# Calculated basal-plane lattice thermal conductivity at 300 K, lattice parameter c and elastic constant C11 for crystals with the wurtzite structure

Using VASP with PBEsol, the basal-plane lattice thermal conductivity at 300 K, lattice parameter c and elastic constant C11 were calculated for 9 crystals with the wurtzite structure. The table below shows what came out.

```
crystal  basal-plane lattice thermal conductivity at 300 K (W/(m K))   c (Å)  C11 (GPa)
BN                                                            728.61  4.2053      951.1
MgO                                                            87.46  5.0159      195.3
BAs                                                           983.51  5.5650      332.1
InN                                                           115.10  5.7160      213.8
GaP                                                           108.39  6.3154      161.3
BeTe                                                           69.45  6.5276      119.0
AlAs                                                           58.08  6.5881      128.3
InP                                                            58.46  6.8090      113.0
SiSn                                                           61.49  6.9636      119.2
```

Of all the crystals in the table, BN has the highest elastic constant C11, at 951.1 GPa, and InP has the lowest elastic constant C11, at 113.0 GPa. In this table, a higher elastic constant C11 mostly comes with a smaller lattice parameter c. We should read this as a tendency, since not every pair of crystals follows it. BAs does not follow this pattern. Its elastic constant C11 of 332.1 GPa is higher than the 195.3 GPa of MgO, yet its lattice parameter c, 5.5650 Å, is larger than that of MgO (5.0159 Å).